For 17 crystals of space group Ama2, the transverse speed of sound and bulk modulus were calculated with MACE-MPA-0. The calculations were performed with MACE, and the results are collected in the table. Unlike the other columns, the mean atomic mass is not obtained from the calculations but from the formula of each crystal.

```
crystal	transverse speed of sound (km/s)	bulk modulus (GPa)	mean atomic mass (u)
Ta2NbSb	2.5	240.93	144
Cr2MoSi	4.0	240.90	57
TaNb2Sb	2.9	214.32	122
Lu2ScTaO7	3.2	149.49	63
Mg2SiSnN4	4.2	142.91	31
Ni2CuSn	2.4	139.62	75
MgMn2Ir	2.1	100.43	82
GaCd2AgO4	1.6	93.04	58
Zn2GaAgS4	2.2	61.81	55
ZnAg2SnS4	1.8	50.99	66
AlCuTe2	2.0	47.96	86
ZnCu2GeTe4	1.8	44.23	97
AlInAg2Se4	1.5	43.59	84
ZnCdSn2Sb4	1.4	38.88	113
CdCu2GeTe4	1.4	38.14	103
In2CdTe2Se2	1.5	24.68	108
SnPb2Te4	0.8	15.31	149
```

Where the transverse speed of sound is higher, the bulk modulus is mostly higher too. One deviation from the trend is found when Mg2SiSnN4 is compared with Ta2NbSb: with a higher transverse speed of sound (4.2 km/s against 2.5 km/s), Mg2SiSnN4 nevertheless has a bulk modulus that is lower (142.91 GPa against 240.93 GPa).

Another deviation is observed for AlCuTe2 and GaCd2AgO4. The higher transverse speed of sound is obtained for AlCuTe2 (2.0 km/s, against 1.6 km/s for GaCd2AgO4), but the bulk modulus of AlCuTe2, 47.96 GPa, is lower than the value of 93.04 GPa obtained for GaCd2AgO4. The bulk modulus ranges from 15.31 GPa for SnPb2Te4 to 240.93 GPa for Ta2NbSb.